For 9 lead-doped crystals that contain nitrogen, the following table gives the change in volume per atom, substitution energy and distance to the site's neighbours. All values were calculated with PET-OMAD-S, using UPET 0.3.1.

| crystal | crystal structure | defect | change in volume (%) | substitution energy (eV) | mean distance to neighbours (Å) |
|---|---|---|---|---|---|
| Hf2Ti6CN7 | I4/mmm | Pb-doped, cell of 32 atoms | 4.3 | 8.247 | 2.3470 |
| TiNb3N4 | Imm2 | Pb-doped, cell of 32 atoms | 3.4 | 7.079 | 2.4167 |
| ZrHfN2 | R-3m | Pb-doped, cell of 28 atoms | 3.2 | 6.600 | 2.4616 |
| TiNbCN | P4/mmm | Pb-doped, cell of 32 atoms | 2.6 | 7.634 | 2.2655 |
| Sc2AlN3 | Immm | Pb-doped, cell of 30 atoms | 2.2 | 7.468 | 2.2886 |
| Al2Ga4P5N | C2 | Pb-doped, cell of 36 atoms | 2.2 | 2.621 | 2.3634 |
| Sc2Al2InN5 | R3m | Pb-doped, cell of 40 atoms | 1.0 | 2.468 | 2.3232 |
| AlIn5N6 | P3m1 | Pb-doped, cell of 36 atoms | 0.8 | 1.769 | 2.1866 |
| GaInN2 | P-4m2 | Pb-doped, −0.5% biaxial strain in the (001) plane, cell of 32 atoms | 0.6 | 1.845 | 2.1790 |

By and large, change in volume per atom and distance to the site's neighbours rise together in this table, with a larger change in volume per atom usually meaning a larger distance to the site's neighbours. Compare Pb-doped Hf2Ti6CN7 with Pb-doped ZrHfN2. The change in volume per atom of Pb-doped Hf2Ti6CN7 is 4.3 %, that of Pb-doped ZrHfN2 3.2 %, and yet the distance to the site's neighbours of Pb-doped Hf2Ti6CN7 (2.3470 Å) is smaller than that of Pb-doped ZrHfN2 (2.4616 Å).